# The longitudinal speed of sound, shear modulus and elastic constant C11 of crystals of space group R3m that contain tellurium as calculated

The table below lists the longitudinal speed of sound, shear modulus and elastic constant C11 of 10 crystals of space group R3m that contain tellurium, as I calculated them with PBEsol in the unnamed plane-wave code.

| crystal | longitudinal speed of sound (km/s) | shear modulus (GPa) | C11 (GPa) |
|---|---|---|---|
| Al4CdAs4Te | 4.932 | 31.1 | 111.73 |
| Sn4Te3Se | 3.339 | 23.9 | 73.93 |
| CdPbTeSe | 3.274 | 21.9 | 84.25 |
| GaHgSbTe | 3.273 | 20.9 | 73.82 |
| Zn5Cd2Te6S | 3.642 | 19.8 | 76.70 |
| HgZnTe2 | 3.143 | 17.7 | 71.10 |
| Cd5TeSeS3 | 3.745 | 15.5 | 75.68 |
| Mg2ZnCd2Te5 | 3.437 | 14.0 | 62.30 |
| Hg5Te2Se3 | 2.853 | 13.7 | 69.69 |
| Hg2TeSe | 2.832 | 13.6 | 68.52 |

Crystals with a higher shear modulus mostly have a higher elastic constant C11 as well. One deviation concerns Sn4Te3Se and Zn5Cd2Te6S: with 23.9 GPa against 19.8 GPa, Sn4Te3Se has the higher shear modulus, yet its elastic constant C11, 73.93 GPa, is lower than the 76.70 GPa of Zn5Cd2Te6S. No crystal here has a shear modulus above that of Al4CdAs4Te (31.1 GPa) or below that of Hg2TeSe (13.6 GPa).